What follows is a table of work function, surface energy and band gap for 11 films with (010) faces, all of it calculated with r2SCAN in VASP.

| crystal | crystal structure | film | work function (eV) | surface energy (J/m²) | band gap (eV) |
|---|---|---|---|---|---|
| YAl2GaN4(010) | C2/m | 4.6 Å | 4.3 | 2.5 | 0.000 |
| NiPdGe2(010) | Pmc2_1 | 12.0 Å | 4.3 | 1.6 | 0.000 |
| AlCuAg2(010) | Cm | 4.4 Å | 4.3 | 1.4 | 0.000 |
| ZrNb2CN2(010) | Immm | 6.7 Å | 2.8 | 1.5 | 0.000 |
| MgZn2CdO4(010) | Amm2 | 8.0 Å | 5.1 | 2.3 | 0.000 |
| IrRuO4(010) | Cmmm | 12.6 Å | 6.1 | 1.6 | 0.000 |
| NiSb2(010) | Pnnm | 6.3 Å | 4.4 | 0.9 | 0.000 |
| Nb2CrCN2(010) | Imm2 | 6.5 Å | 3.4 | 1.4 | 0.000 |
| NiCuAgSn(010) | P2_1/m | 8.6 Å | 4.6 | 1.0 | 0.000 |
| Nb3CN2(010) | Amm2 | 18.3 Å | 4.3 | 3.2 | 0.000 |
| TaWMo3(010) | Cm | 4.5 Å | 4.5 | 3.0 | 0.000 |

The surface energies range from 0.9 J/m² for NiSb2(010) up to 3.2 J/m² for Nb3CN2(010). Here the work function and the surface energy appear to go their own ways.